### Bulk modulus, minimum optical phonon frequency and lattice parameter a of crystals of space group Pa-3 that contain antimony

The table lists the bulk modulus, minimum optical phonon frequency and lattice parameter a of 6 crystals of space group Pa-3 that contain antimony, calculated with PBEsol in VASP 6.6.1.

```
crystal  bulk modulus (GPa)  min. optical phonon at Γ (cm⁻¹)  a (Å)
AuSb2                 87.34                            39.93   6.67
CoSb2                112.29                            45.17   6.17
AlSb                  53.89                            53.31   7.52
SiSb2                 64.20                            55.45   6.63
PdSb2                103.22                            61.18   6.46
PtSb2                121.42                            74.01   6.46
```

- A higher bulk modulus usually goes together with a smaller lattice parameter a in this table.
- One exception is AuSb2. Its bulk modulus is higher than that of SiSb2 (87.34 GPa against 64.20 GPa), but its lattice parameter a, 6.67 Å, is larger than that of SiSb2, 6.63 Å.
- The lattice parameter a ranges from 6.17 Å for CoSb2 to 7.52 Å for AlSb.